### Computed lattice parameter a and elastic constant C12 for crystals of space group P3m1 that contain arsenic

The lattice parameter a and elastic constant C12 of 14 crystals of space group P3m1 that contain arsenic are listed in the table below. All values were calculated at the PET-OMat-S level with UPET 0.3.1.

| crystal | a (Å) | C12 (GPa) |
|---|---|---|
| B3AsPN | 3.1052 | 144.0 |
| CuIrSbAs | 4.0264 | 86.6 |
| GePbAsN | 3.1764 | 70.8 |
| Al6AsP5 | 3.9161 | 54.8 |
| GaB5As3P3 | 3.3441 | 52.6 |
| Al3As2P | 3.9994 | 44.2 |
| Ga2BSbAs2 | 3.9490 | 36.3 |
| Al3SbAs2 | 4.1683 | 35.3 |
| AlIn2As3 | 4.2666 | 34.2 |
| MgCdAsCl | 4.4699 | 34.2 |
| AlGa3SbAs3 | 4.1479 | 34.0 |
| In3As2P | 4.3205 | 32.4 |
| In6SbAs5 | 4.4294 | 30.8 |
| Al2In4Sb3As3 | 4.4396 | 30.0 |

The lattice parameter a ranges from 3.1052 Å for B3AsPN to 4.4699 Å for MgCdAsCl. On the whole, crystals with a larger lattice parameter a are found to have a lower elastic constant C12. An exception is found for CuIrSbAs and GaB5As3P3. The lattice parameter a of CuIrSbAs is larger (4.0264 Å against 3.3441 Å), yet its elastic constant C12 is higher (86.6 GPa against 52.6 GPa). The mean lattice parameter a amounts to 3.4661 Å for the 3 crystals that contain boron and to 4.1237 Å for the others.